In this section we compare 9 sheets that contain tellurium. With PET-OMat-S+D3(BJ) in UPET 0.3.1, we calculate their energy above the bulk and mean nearest-neighbour distance, which the table lists.

```
crystal               form  energy above the bulk (J/m²)  mean nearest-neighbour distance (Å)
ZnPTe3        single layer                         0.332                               2.5002
W2TeSe3           2 layers                         0.579                               2.5688
As2Te3            2 layers                         0.576                               2.7345
As2Te2S           3 layers                         0.438                               2.7481
InSbTe2S          3 layers                         0.427                               2.8501
Bi2Sb2Te3Se3      2 layers                         0.372                               2.9009
BiSb3Te3Se3       3 layers                         0.405                               2.9316
In2BiSbTe6        2 layers                         0.444                               2.9717
Bi2Sb4Te7Se2      2 layers                         0.400                               2.9971
```

The energy above the bulk ranges from 0.332 J/m² for ZnPTe3 up to 0.579 J/m² for W2TeSe3. Sorting the crystals by mean nearest-neighbour distance does not bring the energy above the bulk into any clear order. The mean nearest-neighbour distance is almost the same for As2Te3 (2.7345 Å) and As2Te2S (2.7481 Å). Their energies above the bulk, 0.576 J/m² and 0.438 J/m², are clearly different.